In this table, 13 crystals that contain platinum appear with their minimum optical phonon frequency, mean nearest-neighbour distance, longitudinal speed of sound and shear modulus. None of the numbers were measured. All were calculated with PET-OMAD-S in UPET.

```
crystal	structure	min. optical phonon at Γ (cm⁻¹)	mean nearest-neighbour distance (Å)	longitudinal speed of sound (km/s)	shear modulus (GPa)
NaPt2	cubic Laves	73.01	2.80	4.2	74
MgPt2	cubic Laves	-30.52	2.77	4.5	75
MgPt	WC type	171.66	2.70	3.7	26
PdPtSbAs	P3m1	67.02	2.66	3.7	18
HfPtGe	half-Heusler	169.40	2.64	4.2	59
AgPtRu3	R3m	62.05	2.64	5.2	104
Cu3AgPt2	Amm2	88.64	2.61	4.2	53
Li2AlPt	F-43m	210.92	2.59	4.3	38
TiPtSi	half-Heusler	254.45	2.53	5.5	68
Al3CuPt	P3m1	108.90	2.48	5.3	62
ZrPt3Si3Ge	Pm	35.60	2.48	4.4	47
Pt4SiGe	C2/m	43.01	2.45	4.2	53
PdPt3Si2Ge2	Pm	46.96	2.44	4.5	59
```

Of all entries, TiPtSi has the highest minimum optical phonon frequency (254.45 cm⁻¹) and MgPt2 the lowest (-30.52 cm⁻¹). In this table, shear modulus and minimum optical phonon frequency show no clear relation. Imaginary phonon frequencies are listed as negative numbers in this table. Any such entry shows that the structure is unstable as given. As with any set of calculations of this kind, it remains open whether every crystal can be made. Some are known only on paper.